**Mean nearest-neighbour distances across crystals that contain tungsten**

Here are 16 crystals that contain tungsten. We calculated their mean nearest-neighbour distances with SevenNet-l3i5, using SevenNet. The mean atomic mass is just the formula, worked out. No calculation needed.

```
crystal           mean nearest-neighbour distance (Å)  mean atomic mass (u)
W2SiGeO8 (I-4)                                 1.8142                 49.70
VWO5 (Pmma)                                    1.9058                 44.97
WTeO6 (P4mm)                                   1.9062                 50.93
AlWN2 (P3m1)                                   1.9137                 59.71
ZnWO4 (P2/c)                                   1.9190                 52.20
VWO4 (Pc)                                      2.0253                 49.80
Zr2VWO8 (Cmmm)                                 2.0264                 45.44
Nb2WCN2 (Cm)                                   2.1955                 68.28
Ta3WC4 (Cmmm)                                  2.2197                 96.84
TaWSiC (R3m)                                   2.2765                101.22
TaWMo2P4 (Pmm2)                                2.4534                 85.07
NbCo4W (P-6m2)                                 2.4670                 85.41
WSe3 (ReO3 type)                               2.4822                105.19
W3Si4Ge2 (C2/m)                                2.6440                 89.90
TaNbW5Mo (R3m)                                 2.7396                161.13
TiTaW (Imma)                                   2.7425                137.55
```

Put the mean nearest-neighbour distance next to the mean atomic mass. Mostly, when one goes up, so does the other. But look at Zr2VWO8 and WTeO6. Zr2VWO8 has the larger mean nearest-neighbour distance, 2.0264 Å against 1.9062 Å. Yet its mean atomic mass is lower: 45.44 u against 50.93 u. The mean nearest-neighbour distance runs from 1.8142 Å for W2SiGeO8 up to 2.7425 Å for TiTaW.